Below are the maximum atomic spin moment and gap between filled and empty levels of 15 point defects in crystals that contain oxygen, all calculated with HSE06+D3(BJ) using the unnamed plane-wave code. The geometries come from a prior relaxation carried out with PBE.

| crystal | crystal structure | defect | max. spin moment of an atom (μB) | gap between filled and empty levels (eV) |
|---|---|---|---|---|
| AlInO3 | P6_3/mmc | Mg-doped, cell of 30 atoms | 0.172 | 0.000 |
| Zr2TeSO2 | P2_1 | N-doped, cell of 24 atoms | 0.222 | 0.137 |
| AlGaCu2O4 | P-3m1 | Cu vacancy, cell of 31 atoms | 0.226 | 0.000 |
| SrCeO3 | P3m1 | Sc-doped, cell of 30 atoms | 0.331 | 0.000 |
| MgZnCd2S2O2 | Amm2 | Cd vacancy, cell of 31 atoms | 0.382 | 0.000 |
| Ti4SN4O | Cm | C-doped, cell of 30 atoms | 0.383 | 1.593 |
| AlGa2InO6 | Cm | Zn-doped, cell of 30 atoms | 0.435 | 0.489 |
| Al2O3 | C2/m | F interstitial, cell of 31 atoms | 0.457 | 0.619 |
| NaSr2LaTi4O12 | P-42m | Na-on-Ti antisite, cell of 40 atoms | 0.498 | 0.113 |
| LaPO4 | I4_1/amd | N-doped, cell of 36 atoms | 0.501 | 2.482 |
| NaNbO3 | R3c | N-doped, cell of 30 atoms | 0.599 | 0.948 |
| InHO2 | Pmn2_1 | H vacancy, cell of 31 atoms | 0.620 | 2.139 |
| MgZnCdO3 | P3m1 | Cu-doped, cell of 24 atoms | 0.745 | 2.366 |
| Zn2In2CdO6 | R3m | Zn-on-In antisite (5-fold site), cell of 44 atoms | 0.747 | 1.324 |
| TiO2 | C2/m | Ti vacancy (6-fold site), cell of 35 atoms | 0.874 | 1.142 |

- Where the maximum atomic spin moment is larger, the gap between filled and empty levels is mostly larger too.
- The tendency does not hold for the Ti vacancy in TiO2 and N-doped LaPO4. With 0.874 μB against 0.501 μB, the Ti vacancy in TiO2 has the larger maximum atomic spin moment, but its gap between filled and empty levels, 1.142 eV, is smaller than that of N-doped LaPO4, 2.482 eV.
- Averaged over the 4 crystals that contain aluminium, the gap between filled and empty levels is 0.277 eV. For the rest it is 1.113 eV.